Computed Debye temperature, minimum direct gap and elastic constant C12 of selected crystals of space group P-43m

The following table gives calculated Debye temperature, minimum direct gap and elastic constant C12 for 13 crystals of space group P-43m. The calculations used GFN1-xTB and were carried out with tblite.

| crystal | elastic Debye temperature (K) | minimum direct gap (eV) | C12 (GPa) |
|---|---|---|---|
| GaB3P4 | 669.06 | 0.2 | 80.5 |
| B4SbP3 | 737.57 | 1.6 | 89.8 |
| AlB3P4 | 730.35 | 0.5 | 82.3 |
| SiC7 | 1583.96 | 4.6 | 251.3 |
| LiAg3Cl4 | 132.00 | 3.1 | 35.6 |
| Si3Ge5 | 356.46 | 0.3 | 55.7 |
| Ge3C5 | 764.84 | 2.5 | 138.8 |
| GeC7 | 1340.43 | 4.5 | 228.0 |
| SiGe7 | 311.28 | 0.2 | 53.4 |
| Si3C5 | 1151.98 | 2.0 | 170.3 |
| Ag3AuCl4 | 117.03 | 1.9 | 40.9 |
| InB3N4 | 807.01 | 3.9 | 182.7 |
| Si3SnC4 | 743.42 | 2.1 | 138.2 |

As a tendency, the Debye temperature is higher for crystals whose elastic constant C12 is higher. The tendency does not hold for Ag3AuCl4 and LiAg3Cl4. Although the elastic constant C12 of Ag3AuCl4 is higher (40.9 GPa compared with 35.6 GPa), its Debye temperature, 117.03 K, is lower than that of LiAg3Cl4, 132.00 K. Of the crystals listed, SiC7 has the highest Debye temperature (1583.96 K) and Ag3AuCl4 the lowest (117.03 K).